The table below lists the minimum direct gap and effective hole mass of 13 crystals that contain tin, calculated with r2SCAN in the unnamed code. Structural relaxation was carried out separately, with rVV10, prior to these calculations. The mean atomic mass is not a result of the calculations. It follows directly from the formula.

| crystal | minimum direct gap (eV) | hole mass (mₑ) | mean atomic mass (u) |
|---|---|---|---|
| Ge4SnTe4S (R3m) | 0.86 | 0.2 | 95.17 |
| GeSnS2 (Pmn2_1) | 1.42 | 0.4 | 63.86 |
| Ge3SnTeSe3 (Pm) | 0.91 | 0.4 | 87.64 |
| Ge7SnSe7S (Pm) | 1.03 | 0.4 | 75.75 |
| ZrSn3Se8 (P-3m1) | 1.05 | 0.5 | 89.93 |
| Ge3SnSe2S2 (Pm) | 1.29 | 0.6 | 69.83 |
| GeSnS2 (Pmc2_1) | 1.55 | 0.6 | 63.86 |
| Sn2S3 (Pnma) | 0.77 | 0.8 | 66.72 |
| ZnSn3O4 (P4mm) | 1.97 | 0.8 | 60.69 |
| MgSn3O4 (P4mm) | 2.14 | 0.9 | 55.55 |
| GeSn3O4 (P4mm) | 1.94 | 1.3 | 61.59 |
| HfGe3Sn2O9 (P4mm) | 2.46 | 1.5 | 51.85 |
| GeSnF4 (P2_1) | 4.56 | 2.6 | 44.56 |

- Crystals with a larger minimum direct gap tend to have a lower mean atomic mass, although the trend is not strict.
- An exception is ZrSn3Se8: its minimum direct gap (1.05 eV) is larger than that of Sn2S3 (0.77 eV), yet its mean atomic mass (89.93 u) is higher than that of Sn2S3 (66.72 u).
- Averaged over the 6 crystals that contain sulfur, the minimum direct gap is 1.15 eV. For the rest of the table the mean is 2.15 eV.

As a caveat, the calculations do not demonstrate that all of these crystals can be produced. Some of them have so far been described only on paper.